This table covers 6 crystals of space group I4/m. Their formation energy and lattice parameter a come from revPBE calculations run in SIESTA 5.4.2.

```
crystal    formation energy (eV/atom)   a (Å)
Ca4ZnO5                        -2.595  7.5422
Sr2ZrRuO6                      -2.493  5.7492
Ca2NbRuO6                      -2.410  5.5432
Mg4ZnO5                        -2.380  6.8327
Zr4HfN5                        -1.824  7.2887
ZnCd4O5                        -1.061  7.4720
```

The lattice parameter a does not follow the formation energy in any clear way here. At 7.5422 Å, the lattice parameter a of Ca4ZnO5 is the largest in the set, and at 5.5432 Å, that of Ca2NbRuO6 is the smallest. Of the crystals listed, 3 contain zinc. Their mean lattice parameter a is 7.2823 Å, while that of the others is 6.1937 Å.